Mean nearest-neighbour distance, density and formation energy of crystals that contain germanium

Below, the table shows the mean nearest-neighbour distance, density and formation energy of 19 crystals that contain germanium, as we calculate them with r2SCAN in the unnamed code.

```json
[
  {"crystal": "Ni3RuSiGe", "structure": "Pmn2_1", "mean nearest-neighbour distance (Å)": 2.33, "density (g/cm³)": 8.9, "formation energy (eV/atom)": -0.3747},
  {"crystal": "GeO2", "structure": "P4_32_12", "mean nearest-neighbour distance (Å)": 1.74, "density (g/cm³)": 3.9, "formation energy (eV/atom)": -1.7464},
  {"crystal": "MgZnGeSnO6", "structure": "R3", "mean nearest-neighbour distance (Å)": 1.95, "density (g/cm³)": 5.9, "formation energy (eV/atom)": -2.0252},
  {"crystal": "Ca4MgGe4Pb3", "structure": "P-43m", "mean nearest-neighbour distance (Å)": 3.02, "density (g/cm³)": 5.2, "formation energy (eV/atom)": -0.3356},
  {"crystal": "ScCdGe", "structure": "P6_3mc", "mean nearest-neighbour distance (Å)": 2.80, "density (g/cm³)": 6.5, "formation energy (eV/atom)": -0.3675},
  {"crystal": "TiVGe", "structure": "P-62m", "mean nearest-neighbour distance (Å)": 2.55, "density (g/cm³)": 6.3, "formation energy (eV/atom)": -0.3977},
  {"crystal": "Ac3Ge", "structure": "P6_3/mmc", "mean nearest-neighbour distance (Å)": 3.44, "density (g/cm³)": 8.9, "formation energy (eV/atom)": -0.2040},
  {"crystal": "YGeSbTe4", "structure": "I-4m2", "mean nearest-neighbour distance (Å)": 3.04, "density (g/cm³)": 5.8, "formation energy (eV/atom)": -0.5371},
  {"crystal": "ZrHfSiGe", "structure": "Pmma", "mean nearest-neighbour distance (Å)": 2.72, "density (g/cm³)": 8.3, "formation energy (eV/atom)": -0.5326},
  {"crystal": "InGeSbTe4", "structure": "I-4m2", "mean nearest-neighbour distance (Å)": 2.99, "density (g/cm³)": 6.2, "formation energy (eV/atom)": -0.0803},
  {"crystal": "ThGe2", "structure": "Cmmm", "mean nearest-neighbour distance (Å)": 2.83, "density (g/cm³)": 8.9, "formation energy (eV/atom)": -0.6782},
  {"crystal": "Ge3Pb2C", "structure": "P3m1", "mean nearest-neighbour distance (Å)": 2.32, "density (g/cm³)": 7.3, "formation energy (eV/atom)": 0.5587},
  {"crystal": "Pt4GeSe5", "structure": "R-3m", "mean nearest-neighbour distance (Å)": 2.63, "density (g/cm³)": 11.1, "formation energy (eV/atom)": -0.0679},
  {"crystal": "LiGe2BiO6", "structure": "P4/mmm", "mean nearest-neighbour distance (Å)": 2.01, "density (g/cm³)": 7.2, "formation energy (eV/atom)": -1.5758},
  {"crystal": "Fe2Co3Ge", "structure": "P-3m1", "mean nearest-neighbour distance (Å)": 2.45, "density (g/cm³)": 8.6, "formation energy (eV/atom)": -0.2251},
  {"crystal": "Zr2Si3Ge5", "structure": "I-4m2", "mean nearest-neighbour distance (Å)": 2.47, "density (g/cm³)": 4.3, "formation energy (eV/atom)": 0.2331},
  {"crystal": "Ta2Si3Ge", "structure": "Amm2", "mean nearest-neighbour distance (Å)": 2.69, "density (g/cm³)": 9.6, "formation energy (eV/atom)": -0.3017},
  {"crystal": "SrRhGe3", "structure": "I4mm", "mean nearest-neighbour distance (Å)": 2.61, "density (g/cm³)": 6.7, "formation energy (eV/atom)": -0.6042},
  {"crystal": "Ge3Sn", "structure": "P-3m1", "mean nearest-neighbour distance (Å)": 2.50, "density (g/cm³)": 5.4, "formation energy (eV/atom)": 0.0588}
]
```

We find no clear connection between the formation energy and the mean nearest-neighbour distance of these crystals. Of all the crystals here, Ge3Pb2C shows the highest formation energy, at 0.5587 eV/atom, while MgZnGeSnO6 shows the lowest formation energy, at −2.0252 eV/atom.